The table contains 9 point defects in crystals that contain silicon. For each crystal it shows the density of states near the Fermi level, distance to the site's neighbours and change in volume per atom, calculated with r2SCAN in the unnamed code.

```
crystal   crystal structure                      defect  DOS within 0.4 eV of the Fermi level (states/eV per atom)  mean distance to neighbours (Å)  change in volume (%)
Si4Ge5Sn                R3m  Ga-doped, cell of 40 atoms                                                      0.085                            2.429                 0.112
Si5Ge6Pb               P3m1  Bi-doped, cell of 36 atoms                                                      0.243                            2.839                 1.907
WSi2                 I4/mmm  Ce-doped, cell of 27 atoms                                                      0.294                            2.758                 5.167
NiSi2              fluorite  As-doped, cell of 24 atoms                                                      0.330                            2.537                 5.167
ThOsSi3                I4mm                    16.7% Ge                                                      0.338                            2.646                 1.600
VSiC2                  P3m1   P-doped, cell of 48 atoms                                                      0.351                            1.833                -0.330
TiSi2                P6_222  Zr-doped, cell of 27 atoms                                                      0.387                            2.743                 2.238
Ir3Si                I4/mcm                      25% Ge                                                      0.546                            2.548                 1.028
Ni3Si            Cu3Au type  Pd-doped, cell of 32 atoms                                                      0.596                            2.518                 1.637
```

In general, the distance to the site's neighbours is larger where the change in volume per atom is larger, although there are exceptions. As-doped NiSi2 and Bi-doped Si5Ge6Pb do not follow this tendency. As-doped NiSi2 has the larger change in volume per atom (5.167 % against 1.907 %), but its distance to the site's neighbours is smaller (2.537 Å against 2.839 Å).